**Elastic constant C11, formation energy, bulk modulus and Young's modulus of crystals that contain tin**

The elastic constant C11, formation energy, bulk modulus and Young's modulus given here for 18 crystals that contain tin are results of PBEsol calculations carried out with GPAW.

| crystal | C11 (GPa) | formation energy (eV/atom) | bulk modulus (GPa) | Young's modulus (GPa) |
|---|---|---|---|---|
| Cr3Sn (Pm-3n) | 372.82 | 0.2041 | 218 | 260 |
| Si3Sn5 (P-43m) | 86.17 | 0.1267 | 55 | 79 |
| Si3Sn (P-4m2) | 146.05 | 0.1111 | 76 | 117 |
| Si11Sn (P-4m2) | 170.65 | 0.0506 | 88 | 138 |
| Si9Sn (I-4) | 151.24 | 0.0374 | 86 | 138 |
| CdSnAs2 (I-42d) | 76.58 | -0.0903 | 56 | 63 |
| ZnSnAsP (P3m1) | 119.71 | -0.1302 | 62 | 81 |
| NaSnP (P6_3mc) | 82.93 | -0.3175 | 33 | 51 |
| MgSnN2 (P3m1) | 217.75 | -0.3274 | 122 | 149 |
| Sn3SeS2 (P-3m1) | 101.32 | -0.4537 | 59 | 83 |
| CaSn3 (Cu3Au type) | 74.61 | -0.4553 | 51 | 62 |
| CdSn3S4 (Pm-3m) | 142.23 | -0.4676 | 63 | 73 |
| SnPbSe2 (R-3m) | 95.06 | -0.4842 | 55 | 80 |
| SnPb2SeS2 (I4/mmm) | 97.39 | -0.5130 | 58 | 78 |
| KSnPBr2 (P-6m2) | 37.29 | -0.7120 | 28 | 23 |
| RbSn2AsBr2 (P-6m2) | 38.80 | -0.7684 | 31 | 33 |
| SnSiO3 (cubic perovskite) | 313.77 | -1.8441 | 222 | 326 |
| ZrSnO3 (cubic perovskite) | 328.40 | -2.3895 | 170 | 203 |

The highest elastic constant C11 in the table is found for Cr3Sn (372.82 GPa), the lowest for KSnPBr2 (37.29 GPa). Crystals with a higher bulk modulus tend to have a higher elastic constant C11 as well. This does not hold for CdSnAs2 and Si3Sn5. The bulk modulus of CdSnAs2 is higher, 56 GPa against 55 GPa, while its elastic constant C11 is lower, 76.58 GPa against 86.17 GPa.